Crystals that contain yttrium: calculated density and mean nearest-neighbour distance

For 12 crystals that contain yttrium, the density and mean nearest-neighbour distance given in the table were obtained from PET-OMat-S calculations performed with UPET. The column of mean atomic masses is derived from the formulas and is not a result of the calculations.

```
crystal                    density (g/cm³)  mean atomic mass (u)  mean nearest-neighbour distance (Å)
YCo2Pb2 (I4/mmm)                      9.67                124.23                                2.727
YFeTe3 (cubic perovskite)             6.37                105.51                                2.794
Cs2NaYBr6 (Fm-3m)                     3.74                 85.71                                3.067
YCo3 (R-3m)                           7.69                 66.43                                2.540
YCo5 (P6/mmm)                         7.75                 63.93                                2.496
LaYO3 (C2/m)                          6.00                 55.16                                2.306
LaYO3 (Cm)                            5.89                 55.16                                2.292
Y6ScGaN8 (C2/m)                       5.74                 47.51                                2.359
Y2Sc3N5 (Immm)                        4.94                 38.27                                2.301
Y3ScAl2N6 (C2)                        5.06                 37.47                                2.172
YAlN2 (R-3m)                          5.17                 35.98                                2.216
YSc2Al2N5 (C2/m)                      4.56                 30.28                                2.141
```

Across the table, the mean atomic mass generally follows the mean nearest-neighbour distance: where the mean nearest-neighbour distance is larger, the mean atomic mass is usually higher too. This trend does not hold for every pair, however. Of Cs2NaYBr6 and YCo2Pb2, Cs2NaYBr6 has the larger mean nearest-neighbour distance (3.067 Å against 2.727 Å), yet its mean atomic mass (85.71 u) is lower than that of YCo2Pb2 (124.23 u).